This table gives calculated mean nearest-neighbour distances for 10 crystals that contain cobalt. The method is PET-OMat-S, and the calculations were done in UPET. The mean atomic mass is not a calculated result. It follows from the chemical formula.

\begin{tabular}{lrr}
\hline
crystal & mean nearest-neighbour distance (Å) & mean atomic mass (u) \\
\hline
CoNiPt (P4/nmm) & 2.5198 & 104.2 \\
TiCo (R-3m) & 2.5148 & 53.4 \\
Li2CrCoO4 (C2/m) & 1.9819 & 23.6 \\
FeCoN2 (P-4m2) & 1.8250 & 35.7 \\
Co4AgPdSn2 (R3m) & 2.5582 & 85.9 \\
Co2Ru (CdI2 type) & 2.5088 & 73.0 \\
Co5NiRu (Cm) & 2.4818 & 64.9 \\
Co3Pt2 (P-3m1) & 2.5306 & 113.4 \\
Co4Ni3Cu (P-4m2) & 2.4627 & 59.4 \\
Cd4Co3 (C2/m) & 2.5828 & 89.5 \\
\hline
\end{tabular}

The mean nearest-neighbour distance is largest for Cd4Co3, at 2.5828 Å, and smallest for FeCoN2, at 1.8250 Å. The mean atomic mass mostly follows the mean nearest-neighbour distance. A larger mean nearest-neighbour distance usually comes with a higher mean atomic mass.

TiCo and Co5NiRu go against this. Although TiCo has the larger mean nearest-neighbour distance of the two (2.5148 Å and 2.4818 Å), its mean atomic mass of 53.4 u is lower than the 64.9 u of Co5NiRu. The tendency also fails for Co4AgPdSn2 and CoNiPt. With 2.5582 Å against 2.5198 Å, Co4AgPdSn2 has the larger mean nearest-neighbour distance, but its mean atomic mass is lower: 85.9 u compared with 104.2 u for CoNiPt. The mean nearest-neighbour distance alone does not settle the mean atomic mass. TiCo and Co3Pt2 are close in mean nearest-neighbour distance (2.5148 Å, 2.5306 Å) yet differ clearly in mean atomic mass (53.4 u, 113.4 u).